**Table of calculated mean nearest-neighbour distance and surface energy for films that contain nickel**

The following table contains 10 films that contain nickel. For each, the mean nearest-neighbour distance and surface energy were computed with SevenNet-0 in SevenNet 0.13.0.

| crystal | crystal structure | film | mean nearest-neighbour distance (Å) | surface energy (J/m²) |
|---|---|---|---|---|
| NiCu2(100) | Immm | 3.7 Å | 2.3902 | 1.9 |
| FeCoNi(010) | Imm2 | 3.5 Å | 2.3581 | 2.0 |
| NiPd(11-20) | R-3m | 9.3 Å | 2.5080 | 1.6 |
| HfNi2Si2(100) | I4/mmm | 3.8 Å | 2.3747 | 1.9 |
| Ni2SiGe(100) | Pmn2_1 | 10.2 Å | 2.3059 | 1.3 |
| NiSi2(111) | fluorite | 6.2 Å | 2.3284 | 0.8 |
| NiSi(100) | Pnma | 10.4 Å | 2.3013 | 1.7 |
| MnNiGe(11-20) | P6_3/mmc | 6.1 Å | 2.4522 | 1.3 |
| AlNi(100) | C2/m | 5.3 Å | 2.4386 | 1.9 |
| NiPtGe2(010) | P2_1/m | 5.4 Å | 2.3904 | 1.0 |

Sorting the crystals by surface energy does not bring out any consistent trend in the mean nearest-neighbour distance. At the two ends of the range in mean nearest-neighbour distance are NiSi(100), with 2.3013 Å, and NiPd(11-20), with 2.5080 Å.